### Table: defect formation energy, density of states near the Fermi level and outward shift of the neighbours, point defects in crystals that contain hafnium

Table of defect formation energy, density of states near the Fermi level and outward shift of the neighbours, calculated with PBE in the unnamed plane-wave code, covering 9 point defects in crystals that contain hafnium.

```
crystal    crystal structure                                             defect  defect formation energy (eV)  DOS within 0.4 eV of the Fermi level (states/eV per atom)  mean outward shift of neighbours (Å)
HfTaCr4N6               P3m1                Cr-on-Ta antisite, cell of 48 atoms                           1.0                                                       0.55                                 -0.05
Hf4CN3                 Pm-3m                  N-on-C antisite, cell of 32 atoms                          -1.1                                                       0.29                                  0.03
HfMoN2                 P-6m2                       Mo vacancy, cell of 31 atoms                          -0.3                                                       0.48                                  0.19
Hf2Si2PI                P4mm                        I vacancy, cell of 23 atoms                           2.4                                                       0.36                                 -0.06
CaMgHf2P4             P4/mmm                       Mg vacancy, cell of 31 atoms                           3.4                                                       0.37                                 -0.04
HfSi                    Pnma                       Hf vacancy, cell of 31 atoms                           3.4                                                       0.37                                 -0.08
Hf2Te3S3                   –  Te vacancy (next to 1 S), sheet, cell of 31 atoms                          -0.2                                                       0.18                                 -0.82
HfTi3CN3                 R3m                       Hf vacancy, cell of 31 atoms                           4.6                                                       0.33                                  0.06
Zr6HfC2N5                 Cm          N vacancy (site 5 of 5), cell of 27 atoms                           3.0                                                       0.29                                  0.07
```

Sorting by density of states near the Fermi level does not put the outward shift of the neighbours in any recognisable order. The defect energies are for neutral defects, with atoms exchanged with the pure elements.